Crystals that contain tin, density and formation energy

The table gives density and formation energy for 18 crystals that contain tin, calculated with MACE-MPA-0 in MACE.

| crystal | density (g/cm³) | formation energy (eV/atom) |
|---|---|---|
| RbLaSn2O6 (I-42m) | 6.653 | -2.194 |
| Zr2CoAuSn2 (R3m) | 8.859 | -0.551 |
| Si7Sn (Pm) | 2.963 | 0.064 |
| YGeSn (Cmcm) | 6.452 | -0.559 |
| HfSnO4 (P2_12_12) | 8.082 | -2.733 |
| Ca2HfSnO6 (Amm2) | 5.648 | -2.859 |
| LaSnPb2 (P4/mmm) | 9.428 | -0.489 |
| BaSnO3 (R32) | 6.036 | -2.110 |
| Sn7C (Amm2) | 5.777 | 0.357 |
| GeSnSb2Se5 (Cm) | 5.290 | -0.259 |
| Ag3AuSn4 (C2/m) | 8.569 | -0.036 |
| VCu2Sn (Ama2) | 8.254 | 0.065 |
| Si3Sn (C2) | 3.913 | 0.241 |
| CuAuSn2 (P-31m) | 9.528 | -0.105 |
| SiSnC2 (P-4m2) | 5.336 | 0.292 |
| Ba3HfSnO7 (I4mm) | 7.054 | -2.903 |
| Zn2Cd2GeSnO8 (Pmm2) | 6.247 | -1.525 |
| Co5CuSn2 (Pmm2) | 9.393 | 0.080 |

Density ranges from 2.963 g/cm³ for Si7Sn to 9.528 g/cm³ for CuAuSn2. In these data, density does not follow formation energy in any clear way.